For 8 crystals of space group P3m1 that contain nitrogen, the Grüneisen parameter, maximum zone-centre phonon frequency without LO shift and Debye temperature come from calculations with PET-OMAD-S in UPET 0.3.1. The table collects them.

```
crystal  Grüneisen parameter at 300 K  max. phonon at Γ, no LO shift (cm⁻¹)  elastic Debye temperature (K)
InB2N3                          1.358                                1192.6                         722.77
InBPN                           0.755                                 897.9                         493.11
Al3PN2                          0.822                                 716.0                         683.78
Ga2InN3                         0.837                                 683.4                         484.95
Al3P2N                          0.979                                 660.3                         535.72
ScGaN2                          0.695                                 623.4                         509.22
ScInN2                          0.555                                 573.7                         406.13
Ga3P2N                          0.952                                 557.3                         418.44
```

As a tendency, the maximum zone-centre phonon frequency without LO shift is higher in crystals whose Debye temperature is higher. Al3P2N and InBPN break the tendency. With 535.72 K, Al3P2N has a higher Debye temperature than InBPN, which has 493.11 K. Yet the maximum zone-centre phonon frequency without LO shift of Al3P2N, 660.3 cm⁻¹, is lower than that of InBPN, 897.9 cm⁻¹. ScGaN2 and Ga2InN3 also break the trend. ScGaN2 has the higher Debye temperature (509.22 K against 484.95 K), but its maximum zone-centre phonon frequency without LO shift is lower (623.4 cm⁻¹ against 683.4 cm⁻¹). The Debye temperature is highest for InB2N3 (722.77 K) and lowest for ScInN2 (406.13 K). The mean Debye temperature is 470.87 K for the 3 crystals that contain gallium, and 568.30 K for the others.